### Values of maximum atomic spin moment and maximum gap near the Fermi level for a set of point defects in crystals that contain rubidium

The table lists maximum atomic spin moment and maximum gap near the Fermi level for 19 point defects in crystals that contain rubidium. I calculated every value with PBE, running CP2K. Before these calculations, I relaxed the structures with PBEsol.

| crystal | crystal structure | defect | max. spin moment of an atom (μB) | max. gap near the Fermi level (eV) |
|---|---|---|---|---|
| RbYF4 | R-3m | Zr-doped, cell of 24 atoms | 1.1 | 6.39 |
| RbKAl2F8 | Cmmm | F interstitial, cell of 25 atoms | 0.6 | 6.12 |
| Cs5RbCl6 | P-3m1 | S-doped, cell of 36 atoms | 1.0 | 3.76 |
| RbKAlAgF6 | F-43m | K vacancy, cell of 39 atoms | 0.2 | 3.71 |
| Cs3RbI2Br2 | R-3m | Te-doped, cell of 32 atoms | 0.9 | 2.79 |
| RbTaO3 | C2/m | 8.33% N | 0.8 | 2.20 |
| RbKSn2O3 | R-3m | Sn vacancy, cell of 27 atoms | 0.0 | 1.80 |
| CsRbLiInCl6 | F-43m | Ge-doped, cell of 40 atoms | 0.3 | 1.52 |
| CsRbNiF6 | F-43m | Ba-doped, cell of 36 atoms | 0.2 | 1.51 |
| RbVF3 | cubic perovskite | Sn-doped, cell of 40 atoms | 3.0 | 1.39 |
| CsRbIn2Te4 | C2 | As-doped, cell of 32 atoms | 0.7 | 1.12 |
| Rb4TiPtF12 | P-3m1 | F vacancy (5-fold site), cell of 35 atoms | 0.7 | 1.10 |
| RbNiCl3 | P6_3/mmc | Rb vacancy, cell of 29 atoms | 1.3 | 1.03 |
| Rb3InS3 | C2/m | Pb-doped, cell of 28 atoms | 0.2 | 0.97 |
| RbYSO | Pmm2 | P-doped, cell of 32 atoms | 0.8 | 0.69 |
| RbCuO | I4/mmm | Mn-doped, cell of 36 atoms | 3.9 | 0.69 |
| Rb2AgMoCl6 | Fm-3m | Se-doped, cell of 30 atoms | 2.9 | 0.57 |
| Rb2PtCl6 | Fm-3m | 4.17% Se | 0.9 | 0.56 |
| CsRbSiAs2 | Ima2 | Sn-doped, cell of 30 atoms | 0.7 | 0.55 |

Mn-doped RbCuO has the largest maximum atomic spin moment in the table, at 3.9 μB, and the Sn vacancy in RbKSn2O3 the smallest, at 0.0 μB. The maximum gap near the Fermi level and the maximum atomic spin moment don't seem to be related in any clear way here.